## Table of maximum shift of a host atom and density of states near the Fermi level for point defects in crystals that contain rhodium

Please find below the maximum shift of a host atom and density of states near the Fermi level of 15 point defects in crystals that contain rhodium, which I calculated with PBEsol in VASP.

```
crystal     crystal structure                                                                         defect  max. shift of a host atom (Å)  DOS within 0.4 eV of the Fermi level (states/eV per atom)
CaRh2B2                  Fddd                                            Ca-on-Rh antisite, cell of 30 atoms                           0.69                                                       0.32
Al3Rh              Cu3Au type                                               H interstitial, cell of 33 atoms                           0.05                                                       0.33
Al2CoRh                P4/mmm                                                   Co vacancy, cell of 31 atoms                           0.05                                                       0.33
LaRhSi3                  I4mm                                                   La vacancy, cell of 24 atoms                           0.10                                                       0.35
Cd2Rh                  P4/mmm   Cd-on-Rh antisite, −0.8% biaxial strain in the (001) plane, cell of 24 atoms                           0.07                                                       0.36
Al4CoNiRh2             P4/mmm                                                   Al vacancy, cell of 31 atoms                           0.08                                                       0.40
Al2PtRh                P4/mmm  Al-on-Pt antisite, −2.25% biaxial strain in the (001) plane, cell of 32 atoms                           0.20                                                       0.42
Rh2P             antifluorite                                                    P vacancy, cell of 23 atoms                           0.12                                                       0.56
RhO2                 P4_2/mnm                                                   Rh vacancy, cell of 23 atoms                           0.10                                                       0.67
ThRh3              Cu3Au type                                            Th-on-Rh antisite, cell of 32 atoms                           0.20                                                       0.81
Cu6RhIr                 P-6m2                                     Cu vacancy (site 2 of 2), cell of 23 atoms                           0.12                                                       0.86
TiRh3              Cu3Au type                                                   Rh vacancy, cell of 31 atoms                           0.02                                                       0.91
TaCo2Rh                P4/mmm                                                   Rh vacancy, cell of 31 atoms                           0.09                                                       0.99
RhIr3                  I4/mmm                              Rh-on-Ir antisite (site 1 of 2), cell of 32 atoms                           0.00                                                       1.03
Rh                        fcc                                              He interstitial, cell of 28 atoms                           0.12                                                       1.35
```

In this table, the density of states near the Fermi level and the maximum shift of a host atom do not appear to be related in any clear way. The maximum shift of a host atom ranges from 0.00 Å for the Rh-on-Ir antisite in RhIr3 to 0.69 Å for the Ca-on-Rh antisite in CaRh2B2.